The table below lists the calculated electron affinity and band gap of 14 films with (100) faces, obtained with HSEsol in VASP 6.6.1. All calculations start from structures that had already been relaxed with PBE.

| crystal | crystal structure | film | electron affinity (eV) | band gap (eV) |
|---|---|---|---|---|
| InTe(100) | I4/mcm | 12.9 Å | 4.645 | 0.7 |
| HfO2(100) | P4_2/nmc | 9.0 Å | 1.617 | 4.5 |
| AlGa2As3(100) | I-4m2 | 6.1 Å | 4.713 | 0.9 |
| Ga4InAs5(100) | Imm2 | 8.3 Å | 3.772 | 1.7 |
| Al2O3(100) | C2/m | 11.6 Å | 2.302 | 6.0 |
| CaHfTeO2(100) | I4mm | 7.6 Å | 1.680 | 1.8 |
| HfTiO4(100) | Pmn2_1 | 7.8 Å | 3.063 | 5.5 |
| HfNF(100) | Pmn2_1 | 6.6 Å | 2.408 | 3.2 |
| In2SbAs(100) | Pmn2_1 | 9.1 Å | 3.919 | 1.3 |
| SnPb4SeS4(100) | I4mm | 6.4 Å | 3.978 | 0.8 |
| RbCuTe(100) | P4/nmm | 9.4 Å | 2.090 | 1.5 |
| In3SbP2(100) | I-4m2 | 8.8 Å | 3.942 | 1.2 |
| GaInSbAs(100) | Pmm2 | 10.9 Å | 3.973 | 1.0 |
| TiBrCl(100) | P4/nmm | 11.5 Å | 3.067 | 2.8 |

The largest band gap in the table belongs to Al2O3(100) (6.0 eV), and the smallest to InTe(100) (0.7 eV). Looking down the table, the crystals with a larger electron affinity mostly show a smaller band gap. Still, there are departures from the trend, such as HfTiO4(100) and CaHfTeO2(100). Here HfTiO4(100) has the larger electron affinity, at 3.063 eV against 1.680 eV, while its band gap is larger, at 5.5 eV against 1.8 eV. We see a further exception when comparing TiBrCl(100) with RbCuTe(100). The electron affinity is larger for TiBrCl(100) than for RbCuTe(100) (3.067 eV and 2.090 eV), whereas the band gap of TiBrCl(100), 2.8 eV, is larger than the 1.5 eV of RbCuTe(100). Although HfTiO4(100) and TiBrCl(100) are almost identical in electron affinity (3.063 eV versus 3.067 eV), they differ noticeably in band gap (5.5 eV versus 2.8 eV).